I ran LDA calculations in GPAW for 17 point defects in crystals that contain germanium, and the table gives their maximum gap near the Fermi level, outward shift of the neighbours and maximum shift of a host atom.

```
crystal     crystal structure                                             defect  max. gap near the Fermi level (eV)  mean outward shift of neighbours (Å)  max. shift of a host atom (Å)
Ti2Pt2SiGe              P-4m2                Pt-on-Ge antisite, cell of 24 atoms                                0.21                                 0.110                            0.1
SiGe9                     R3m  Si-on-Ge antisite (site 5 of 9), cell of 30 atoms                                0.23                                −0.037                            0.0
Ge2SnTe2Se               P3m1                       Sn vacancy, cell of 23 atoms                                0.26                                 0.062                            0.2
Si4Ge5Sn                   Cm  Si-on-Ge antisite (site 4 of 5), cell of 30 atoms                                0.28                                −0.036                            0.0
Si2Ge                    P3m1  Si-on-Ge antisite (site 2 of 4), cell of 48 atoms                                0.40                                −0.032                            0.0
Si5Ge                    C2/m                       Ge vacancy, cell of 23 atoms                                0.40                                 0.145                            0.8
SiGe              zinc blende                Ge-on-Si antisite, cell of 32 atoms                                0.44                                 0.037                            0.0
GeC7                    P-43m          C vacancy (next to 4 C), cell of 31 atoms                                0.55                                 0.049                            0.3
SiGe5N8                    Pm          N vacancy (site 4 of 8), cell of 27 atoms                                0.59                                −0.126                            0.2
Si2Ge3SnN8                 Pm          N vacancy (site 5 of 8), cell of 27 atoms                                1.31                                −0.001                            0.1
SiGeSn2O8                Immm                Ge-on-Sn antisite, cell of 24 atoms                                1.46                                −0.083                            0.1
SiGeSe2S2                  C2                 S-on-Se antisite, cell of 30 atoms                                1.47                                −0.042                            0.1
Si5GeN8                    Pm          N vacancy (site 2 of 8), cell of 27 atoms                                1.47                                −0.109                            0.4
Si2GeN4                    Pm          N vacancy (site 4 of 8), cell of 27 atoms                                1.53                                −0.071                            0.2
GeO2                   P3_221                       Ge vacancy, cell of 26 atoms                                1.53                                −0.261                            0.7
SiGeO4                   P2_1                Ge-on-Si antisite, cell of 24 atoms                                3.81                                 0.119                            0.2
Si3GeO8                    C2  Ge-on-Si antisite (site 2 of 2), cell of 24 atoms                                4.31                                 0.120                            0.1
```

There is no clear trend linking the outward shift of the neighbours to the maximum gap near the Fermi level in these results. At the top of the outward shift of the neighbours range is the Ge vacancy in Si5Ge with 0.145 Å, and at the bottom is the Ge vacancy in GeO2 with −0.261 Å.